For 7 carbon vacancies I computed the outward shift of the neighbours and maximum gap near the Fermi level with PBEsol in GPAW, and the results are collected in the table below.

```
crystal,crystal structure,defect,mean outward shift of neighbours (Å),max. gap near the Fermi level (eV)
SiC5,P3m1,"C vacancy (site 2 of 5), +0.75% biaxial strain in the (0001) plane, cell of 53 atoms",-0.40,0.3
TiSiC2,R3m,"C vacancy (next to 1 Si and 3 Ti), cell of 27 atoms",-0.03,0.5
GeC,–,"C vacancy, sheet, cell of 31 atoms",-0.14,0.5
SiC,R3m,"C vacancy (site 1 of 5), cell of 39 atoms",0.00,0.7
In2CS,R3m,"C vacancy, cell of 27 atoms",0.01,0.8
Si3C5,P-43m,"C vacancy (next to 4 C), cell of 31 atoms",0.44,1.2
C,diamond,"C vacancy, cell of 53 atoms",0.12,2.0
```

The outward shift of the neighbours spans from −0.40 Å for the C vacancy in SiC5 up to 0.44 Å for the C vacancy in Si3C5. As a rough rule in this table, the maximum gap near the Fermi level is larger for crystals whose outward shift of the neighbours is larger, although not every pair follows it. The trend breaks for the C vacancy in Si3C5 relative to the C vacancy in C, where a larger outward shift of the neighbours (0.44 Å rather than 0.12 Å) comes with a maximum gap near the Fermi level that is smaller, namely 1.2 eV rather than 2.0 eV.